**Mean nearest-neighbour distance, ionisation energy and surface energy across films with (110) faces**

The table lists mean nearest-neighbour distance, ionisation energy and surface energy for 10 films with (110) faces, calculated with PBE in GPAW 26.7.0.

```
crystal       crystal structure    film  mean nearest-neighbour distance (Å)  ionisation energy (eV)  surface energy (J/m²)
SiO2(110)                rutile   6.0 Å                                 1.72                    8.11                    0.8
BiVO4(110)             I4_1/amd   7.8 Å                                 1.83                    7.48                    0.5
ZnSe(110)           zinc blende   8.1 Å                                 2.43                    5.73                    0.3
AlCuS2(110)               I-42d   5.7 Å                                 2.24                    5.70                    0.5
InN(110)            zinc blende   3.6 Å                                 2.07                    5.44                    1.1
HfSiTe4(110)             Cmc2_1   7.6 Å                                 2.68                    4.70                    0.5
AlN(110)              rock salt  12.9 Å                                 1.99                    4.57                    3.1
GePbSe2(110)             P4/mmm   6.0 Å                                 2.67                    4.40                    0.0
GePb(110)           zinc blende   4.6 Å                                 2.76                    4.33                    0.4
ZrCoBi(110)        half-Heusler   8.8 Å                                 2.55                    4.01                    1.4
```

The table shows mean nearest-neighbour distance falling as ionisation energy rises. Crystals with a higher ionisation energy mostly have a smaller mean nearest-neighbour distance. ZnSe(110) and AlN(110) go against this tendency. ZnSe(110) has the higher ionisation energy (5.73 eV against 4.57 eV), yet its mean nearest-neighbour distance is larger: 2.43 Å against 1.99 Å.